Computed density and Debye temperature of crystals of two elements

The table below holds calculated values of density and Debye temperature for 9 crystals of two elements. All of them come from PET-OMat-S runs in UPET 0.3.1.

| crystal | structure | density (g/cm³) | elastic Debye temperature (K) |
|---|---|---|---|
| PdPt | P4/mmm | 16.270 | 224.61 |
| CoRh | WC type | 10.568 | 449.17 |
| AlPd3 | I4/mcm | 9.625 | 294.72 |
| VCu3 | P4/mmm | 8.222 | 350.35 |
| GaN | rock salt | 7.117 | 662.72 |
| Fe2Ni | antifluorite | 6.982 | 76.21 |
| GeSn | NiAs type | 6.262 | 153.28 |
| Ta2O5 | C2/m | 5.625 | 268.33 |
| LiMg7 | P-6m2 | 1.659 | 401.12 |

GaN has the highest Debye temperature in the table, 662.72 K, and Fe2Ni the lowest, 76.21 K. Sorting by the Debye temperature leaves the density without any clear pattern.